**Calculated outward shift of the neighbours and defect formation energy for aluminium vacancies**

Below are outward shift of the neighbours and defect formation energy of 11 aluminium vacancies. All values come from SevenNet-0 calculations in SevenNet 0.13.0.

```
crystal	crystal structure	defect	mean outward shift of neighbours (Å)	defect formation energy (eV)
MgAl2O4	spinel	Al vacancy, cell of 27 atoms	0.22	11.740
AlGaO3	Cm	Al vacancy (4-fold site), cell of 29 atoms	0.19	11.960
Al3InO6	R3	Al vacancy (site 3 of 3), cell of 39 atoms	0.18	10.704
YScAlN3	P3m1	Al vacancy, cell of 23 atoms	0.15	7.096
Al2O3	R3m	Al vacancy (5-fold site), cell of 34 atoms	0.07	3.329
Hf2AlW2C3	P-3m1	Al vacancy, cell of 47 atoms	0.03	1.911
Ti4AlGeC2	P-6m2	Al vacancy, −1.2% biaxial strain in the (0001) plane, cell of 31 atoms	0.01	2.141
Al6Co2Ni3Ir	I4/mmm	Al vacancy (14-fold site), cell of 23 atoms	-0.01	2.292
AlCu3	Pmmn	Al vacancy, cell of 31 atoms	-0.04	1.885
Al2Ru	P4/mmm	Al vacancy, cell of 23 atoms	-0.06	1.533
Al2AsP	R3m	Al vacancy (next to 3 As and 1 P), +1% biaxial strain in the (0001) plane, cell of 63 atoms	-0.28	2.641
```

The outward shift of the neighbours and the defect formation energy largely follow each other: a larger outward shift of the neighbours usually comes with a higher defect formation energy. The Al vacancy in Hf2AlW2C3 departs from this. Its outward shift of the neighbours is larger than that of the Al vacancy in Al2AsP (0.03 Å against -0.28 Å), yet its defect formation energy is lower (1.911 eV against 2.641 eV). The outward shift of the neighbours is largest for the Al vacancy in MgAl2O4, at 0.22 Å, and smallest for the Al vacancy in Al2AsP, at -0.28 Å. Of the crystals listed, 4 contain oxygen. Their mean outward shift of the neighbours is 0.17 Å, compared with -0.03 Å for the others. Defect energies are for neutral defects, with atoms exchanged with the pure elements.